## Results for crystals that contain aluminium: mean nearest-neighbour distance, density and net spin moment per atom

We calculated mean nearest-neighbour distance, density and net spin moment per atom for 10 crystals that contain aluminium. All values come from PBEsol calculations carried out in VASP.

| crystal | mean nearest-neighbour distance (Å) | density (g/cm³) | net moment per atom (μB) |
|---|---|---|---|
| MnAlNiIr (Pmmm) | 2.5444 | 10.827 | 1.1 |
| AlCo2Ag (P4/mmm) | 2.5989 | 8.368 | 0.5 |
| Al2Co5Cu3 (Pm) | 2.4268 | 7.888 | 0.6 |
| Al2Co5Cu (P3m1) | 2.4286 | 7.574 | 0.8 |
| AlFeCo2 (Cmcm) | 2.4186 | 7.478 | 1.2 |
| Nd2AlGaO6 (R-3) | 1.9889 | 7.344 | 0.6 |
| MnAlFeNi (F-43m) | 2.4513 | 7.192 | 1.0 |
| La3Al2FeO9 (Cmmm) | 2.0342 | 6.916 | 0.1 |
| Al2Fe6C (P4/mmm) | 2.1519 | 6.869 | 1.1 |
| Al4FeHgO8 (F-43m) | 1.9490 | 5.689 | 0.3 |

Among these crystals, MnAlNiIr has the highest density, 10.827 g/cm³, and Al4FeHgO8 has the lowest, 5.689 g/cm³. There is a general tendency for a larger mean nearest-neighbour distance to go with a higher density. A departure from this pattern is seen for MnAlFeNi and Al2Co5Cu3. Their mean nearest-neighbour distances are 2.4513 Å and 2.4268 Å, so MnAlFeNi has the larger mean nearest-neighbour distance, but the densities are 7.192 g/cm³ and 7.888 g/cm³, so the density of MnAlFeNi is lower. Among the 5 crystals that contain iron, the density averages 6.829 g/cm³. For the remaining crystals, the average is 8.400 g/cm³.